## Results for crystals of two elements: effective electron mass, density and mean nearest-neighbour distance

Using VASP with rev-vdW-DF2, I calculated the effective electron mass, density and mean nearest-neighbour distance of 6 crystals of two elements, as listed below.

| crystal | structure | electron mass (mₑ) | density (g/cm³) | mean nearest-neighbour distance (Å) |
|---|---|---|---|---|
| PbI2 | Cmce | 0.32 | 5.898 | 3.2443 |
| SnBr2 | Pnma | 0.53 | 5.061 | 2.8748 |
| ZnI2 | R-3m | 0.37 | 5.499 | 2.8547 |
| Bi2S3 | C2/m | 0.21 | 6.717 | 2.6439 |
| GeS | Cmcm | 0.27 | 4.307 | 2.3867 |
| B2Te3 | R-3c | 0.19 | 4.996 | 2.1828 |

PbI2 had the largest mean nearest-neighbour distance in the table (3.2443 Å), and B2Te3 had the smallest mean nearest-neighbour distance (2.1828 Å). There was a general tendency for a larger effective electron mass to go with a larger mean nearest-neighbour distance. One exception was SnBr2: its effective electron mass was larger than that of PbI2 (0.53 mₑ against 0.32 mₑ), yet its mean nearest-neighbour distance was smaller (2.8748 Å against 3.2443 Å).